# Calculated density of states near the Fermi level and substitution energy of lead-doped crystals

For 9 lead-doped crystals, I calculated the density of states near the Fermi level and substitution energy with PBE, using GPAW 26.7.0. The values are collected below.

| crystal | crystal structure | defect | DOS within 0.4 eV of the Fermi level (states/eV per atom) | substitution energy (eV) |
|---|---|---|---|---|
| TiS | WC type | Pb-doped, cell of 36 atoms | 0.44 | 5.21 |
| GaNi | CsCl type | Pb-doped, cell of 32 atoms | 0.48 | 2.25 |
| Al2Pt | antifluorite | Pb-doped, cell of 24 atoms | 0.39 | 1.81 |
| TiAl2 | I4_1/amd | Pb-doped, cell of 24 atoms | 0.49 | 1.59 |
| TiTaAl8 | P2/m | Pb-doped, cell of 40 atoms | 0.53 | 1.39 |
| GaAl3As4 | P2/m | Pb-doped, cell of 32 atoms | 0.36 | 1.33 |
| CaBe2Ge2 | P4/nmm | Pb-doped, cell of 30 atoms | 0.15 | 1.32 |
| InCuSeS | P3m1 | Pb-doped, cell of 36 atoms | 0.18 | 0.18 |
| LiTlPd2 | I4/mmm | Pb-doped, cell of 32 atoms | 0.28 | −0.14 |

On the whole, the density of states near the Fermi level follows the substitution energy: where the substitution energy is higher, the density of states near the Fermi level is usually higher too. This does not hold for Pb-doped TiS and Pb-doped TiTaAl8. Although the substitution energy of Pb-doped TiS is higher (5.21 eV compared with 1.39 eV), its density of states near the Fermi level is lower (0.44 states/eV per atom compared with 0.53 states/eV per atom). Pb-doped GaAl3As4 and Pb-doped CaBe2Ge2 are practically equal in substitution energy (1.33 eV, 1.32 eV) yet differ clearly in density of states near the Fermi level (0.36 states/eV per atom, 0.15 states/eV per atom). At the upper end of the substitution energy values is Pb-doped TiS with 5.21 eV. At the lower end is Pb-doped LiTlPd2 with −0.14 eV. Of the crystals listed, 3 contain titanium. Their mean substitution energy is 2.73 eV, while the others have a mean of 1.12 eV.

Only neutral defects are considered here, and the energies assume exchange of atoms with the pure elements.